We calculated the Fermi velocity, density of states near the Fermi level and product of resistivity and mean free path of 12 crystals of space group P-3m1 with PBE, using VASP, and collected the results in the table below. Values of the mean atomic mass were taken from the formula of each crystal rather than from the calculations.

```
crystal  mean Fermi velocity (×10⁵ m/s)  DOS within 0.2 eV of the Fermi level (states/eV per atom)  mean atomic mass (u)  resistivity × mean free path (×10⁻¹⁶ Ω m²)
RhRu                              4.329                                                       1.07                101.99                                        5.06
NiRu                              2.668                                                       1.51                 79.88                                        5.53
FeCoNi2                           2.828                                                       1.08                 58.04                                        6.40
FeNi2Ir                           2.490                                                       1.31                 91.36                                        7.61
TaW2                              7.145                                                       0.45                182.88                                        8.90
Al3Co                             4.242                                                       0.55                 34.97                                        9.24
CoAg                              4.653                                                       0.61                 83.40                                        9.58
CuAgSn2                          10.235                                                       0.36                102.21                                       10.29
NiAgSn2                           7.527                                                       0.45                101.00                                       10.95
TaNbC2                            4.190                                                       0.46                 74.47                                       11.26
HfTaC2                            5.990                                                       0.29                 95.87                                       13.07
HfNbC2                            5.247                                                       0.34                 73.85                                       13.33
```

Among these crystals, the product of resistivity and mean free path was largest for HfNbC2, with 13.33 ×10⁻¹⁶ Ω m², and smallest for RhRu, with 5.06 ×10⁻¹⁶ Ω m². The density of states near the Fermi level tended to fall as the product of resistivity and mean free path rose.

One deviation concerned FeNi2Ir and RhRu. Although FeNi2Ir had the larger product of resistivity and mean free path, with 7.61 ×10⁻¹⁶ Ω m² against 5.06 ×10⁻¹⁶ Ω m², its density of states near the Fermi level (1.31 states/eV per atom) was higher than that of RhRu (1.07 states/eV per atom). Averaged over the 3 crystals that contain carbon, the product of resistivity and mean free path was 12.55 ×10⁻¹⁶ Ω m². The remaining crystals averaged 8.17 ×10⁻¹⁶ Ω m².